# Calculated electron affinity, band gap and ionisation energy of films that contain phosphorus

Below are 13 films that contain phosphorus with their electron affinity, band gap and ionisation energy. The values come from SCAN calculations run in VASP 6.6.1. Before these calculations, the structures had been relaxed with r2SCAN.

```
crystal           crystal structure    film  electron affinity (eV)  band gap (eV)  ionisation energy (eV)
Ba2PCl(11-20)                  R-3m   9.2 Å                    1.53          1.494                   3.026
In3SbAsP(010)                    Cm   8.9 Å                    3.91          1.135                   5.049
AlIn2As2P(010)                 Imm2  12.5 Å                    3.81          1.344                   5.152
In2AsP(11-20)                   R3m   8.5 Å                    3.97          1.296                   5.264
AlGa2As2P(010)                   Cm   7.9 Å                    4.06          1.393                   5.456
AlIn2AsP2(010)                   Cm   8.2 Å                    3.83          1.683                   5.510
Al2BAsP2(100)                  Imm2   5.5 Å                    5.18          0.405                   5.589
B3AsP2(11-20)                  P3m1   9.8 Å                    4.94          0.695                   5.637
B6P(0001)                      R-3m   7.9 Å                    4.20          1.510                   5.708
Al4GaAsP4(11-20)                R3m   5.8 Å                    5.06          0.661                   5.724
B3P2N(100)                     Imm2   7.5 Å                    4.64          1.202                   5.841
AlP(110)                zinc blende   9.7 Å                    4.59          1.392                   5.983
BiPO4(001)                     Cmcm  14.4 Å                    3.36          4.175                   7.538
```

The band gap ranges from 0.405 eV for Al2BAsP2(100) to 4.175 eV for BiPO4(001). The electron affinity mostly runs against the band gap. A larger band gap usually comes with a smaller electron affinity. B6P(0001) and AlIn2As2P(010) go against this. Although B6P(0001) has the larger band gap of the two (1.510 eV and 1.344 eV), its electron affinity of 4.20 eV is larger than the 3.81 eV of AlIn2As2P(010). AlP(110) and In3SbAsP(010) form a further exception. For AlP(110) the band gap is 1.392 eV and for In3SbAsP(010) it is 1.135 eV, so AlP(110) has the larger band gap. Even so, the electron affinity of AlP(110), 4.59 eV, is larger than that of In3SbAsP(010), 3.91 eV. The band gap alone does not settle the electron affinity. Ba2PCl(11-20) and B6P(0001) are close in band gap (1.494 eV, 1.510 eV) yet differ clearly in electron affinity (1.53 eV, 4.20 eV).